## Point defects in crystals that contain tungsten: calculated substitution energy and maximum atomic spin moment

The table below lists the substitution energy and maximum atomic spin moment of 8 point defects in crystals that contain tungsten, all calculated with r2SCAN+D3(BJ) in GPAW.

| crystal | crystal structure | defect | substitution energy (eV) | max. spin moment of an atom (μB) |
|---|---|---|---|---|
| W2Se3S | P3m1 | Bi-doped, cell of 24 atoms | 5.335 | 0.21 |
| WMoSe4 | P-6m2 | Sb-doped, cell of 24 atoms | 4.614 | 0.22 |
| WMoSeS3 | Cm | Fe-doped, cell of 24 atoms | 3.139 | 2.38 |
| W3MoS8 | Pmm2 | Fe-doped, cell of 24 atoms | 3.109 | 2.45 |
| WS2 | P6_3/mmc | Ru-doped, cell of 24 atoms | 3.098 | 0.86 |
| VWTe2S2 | P-6m2 | Sb-doped, cell of 24 atoms | 3.060 | 1.24 |
| WMo3Se2S6 | Pmm2 | Bi-doped, cell of 24 atoms | 2.284 | 0.15 |
| VWSe2S2 | P3m1 | P-doped, cell of 24 atoms | 1.840 | 1.03 |

Sorting the crystals by substitution energy gives no clear ordering of the maximum atomic spin moment. At one end of the range sits Fe-doped W3MoS8, whose maximum atomic spin moment is 2.45 μB, and at the other end sits Bi-doped WMo3Se2S6, with 0.15 μB. Although the substitution energy is almost identical for Fe-doped W3MoS8 (3.109 eV) and Sb-doped VWTe2S2 (3.060 eV), the maximum atomic spin moment is 2.45 μB for the former and 1.24 μB for the latter. The defects are neutral, and their energies are for atoms exchanged with the pure elements.